The following 14 crystals that contain magnesium are listed with their effective hole mass, effective electron mass and minimum direct gap, as calculated in the unnamed plane-wave code with r2SCAN. The crystal structures were relaxed beforehand with PBE. The mean atomic mass is not a calculated result. It follows from the formula.

| crystal | mean atomic mass (u) | hole mass (mₑ) | electron mass (mₑ) | minimum direct gap (eV) |
|---|---|---|---|---|
| BaMgSeO (Pm) | 64.15 | 0.831 | 0.45 | 2.42 |
| MgZn4CdO6 (P3m1) | 41.19 | 0.709 | 0.21 | 0.76 |
| Mg4Zn3O7 (R-3m) | 28.95 | 1.314 | 0.37 | 2.46 |
| MgSnBi2O6 (Cm) | 65.70 | 1.596 | 0.63 | 3.57 |
| MgZnO2 (Cm) | 30.42 | 0.971 | 0.29 | 2.37 |
| MgZn4CdO6 (Cm) | 41.19 | 0.674 | 0.20 | 1.22 |
| MgAlInO4 (R3m) | 32.87 | 2.660 | 0.32 | 3.27 |
| Mg4As2O9 (P-3) | 26.07 | 2.445 | 0.39 | 1.91 |
| MgZnCd2O4 (P3m1) | 47.31 | 0.545 | 0.17 | 0.79 |
| Mg4SnO5 (R-3m) | 29.59 | 1.548 | 0.68 | 1.16 |
| MgZn3O4 (Cm) | 35.56 | 0.810 | 0.24 | 1.68 |
| MgRh2O4 (spinel) | 42.02 | 2.589 | 0.63 | 1.55 |
| Mg4Cd3O7 (R-3m) | 39.03 | 1.217 | 0.29 | 1.22 |
| Mg4ZnO5 (R-3m) | 24.26 | 1.223 | 0.39 | 3.97 |

Effective hole mass: maximum 2.660 mₑ (MgAlInO4), minimum 0.545 mₑ (MgZnCd2O4). Effective hole mass and effective electron mass tend to rise together: where effective hole mass is larger, effective electron mass is mostly larger. Compare MgAlInO4 and BaMgSeO: effective hole mass 2.660 mₑ against 0.831 mₑ, effective electron mass 0.32 mₑ against 0.45 mₑ. Here the larger effective hole mass comes with an effective electron mass that is smaller. Mean effective hole mass: 0.892 mₑ for the 7 crystals that contain zinc, 1.841 mₑ for the rest.